The table gives effective hole mass and band gap of 7 crystals of two elements. These are calculated values, obtained with MS2 in GPAW. All geometries come from a prior relaxation with r2SCAN. Mean atomic mass comes from the chemical formula, not from the calculations.

```
crystal  structure  hole mass (mₑ)  band gap (eV)  mean atomic mass (u)
TiO2      fluorite            0.58           1.61                    27
FeS2          Pnnm            0.94           1.68                    40
ZrO2      fluorite            0.71           3.74                    41
Ge7C5           R3            0.30           0.69                    47
SiGe          C2/c            0.19           0.90                    50
HfO2      fluorite            0.70           4.03                    70
FeSe2         Pnnm            0.65           1.08                    71
```

The trend is positive. Crystals whose band gap is larger usually show a larger effective hole mass. An exception: HfO2 has a larger band gap than FeS2 (4.03 eV, 1.68 eV), but a smaller effective hole mass (0.70 mₑ, 0.94 mₑ).

The effective hole mass of FeS2 is the largest in the set (0.94 mₑ). The effective hole mass of SiGe is the smallest (0.19 mₑ). Going down the group, with all else fixed, the effective hole mass changes direction: TiO2 0.58 mₑ, ZrO2 0.71 mₑ, HfO2 0.70 mₑ.